### Computed elastic constant C33, Poisson's ratio, elastic constant C44 and Debye temperature for crystals of three elements

The table lists the elastic constant C33, Poisson's ratio, elastic constant C44 and Debye temperature of 14 crystals of three elements. All values come from calculations with r2SCAN in VASP.

\begin{tabular}{lrrrrr}
\hline
crystal & structure & C33 (GPa) & Poisson's ratio & C44 (GPa) & elastic Debye temperature (K) \\
\hline
Sn2SbCl & P-6m2 & 50.17 & 0.3487 & 14 & 165 \\
MgCdSe2 & P-3m1 & 136.87 & 0.3473 & 14 & 244 \\
AgGaS2 & I-42d & 80.20 & 0.3662 & 24 & 252 \\
AlInAs2 & I-42d & 99.22 & 0.2686 & 48 & 312 \\
LaPt2Sn & P4/mmm & 146.64 & 0.4093 & 14 & 160 \\
KNbO3 & R3m & 233.72 & 0.3352 & 35 & 453 \\
Cd2HgS3 & P3m1 & 91.89 & 0.3747 & 14 & 194 \\
MgSb2O6 & P-42\_1m & 316.78 & 0.2784 & 85 & 577 \\
SnPb2S3 & P-3m1 & 86.10 & 0.2616 & 48 & 247 \\
Ga2PN & P-4m2 & 165.27 & 0.2569 & 91 & 511 \\
ZrCo2Si2 & I4/mmm & 355.41 & 0.2416 & 129 & 605 \\
AlIn2Bi3 & P3m1 & 73.12 & 0.2862 & 17 & 169 \\
HfCrC2 & P4/mmm & 474.45 & 0.2782 & 146 & 525 \\
Ga2InN3 & P3m1 & 357.63 & 0.2906 & 69 & 509 \\
\hline
\end{tabular}

No crystal here exceeds LaPt2Sn in Poisson's ratio (0.4093), and none falls below ZrCo2Si2 (0.2416). The table shows a tendency for the elastic constant C44 to be lower when the Poisson's ratio is higher. One exception involves MgSb2O6 and SnPb2S3. The Poisson's ratio of MgSb2O6 (0.2784) exceeds that of SnPb2S3 (0.2616), while its elastic constant C44 (85 GPa) is higher than that of SnPb2S3 (48 GPa). Compare MgSb2O6 and HfCrC2. Their Poisson's ratios almost agree, 0.2784 against 0.2782, but their elastic constants C44 differ clearly, 85 GPa against 146 GPa.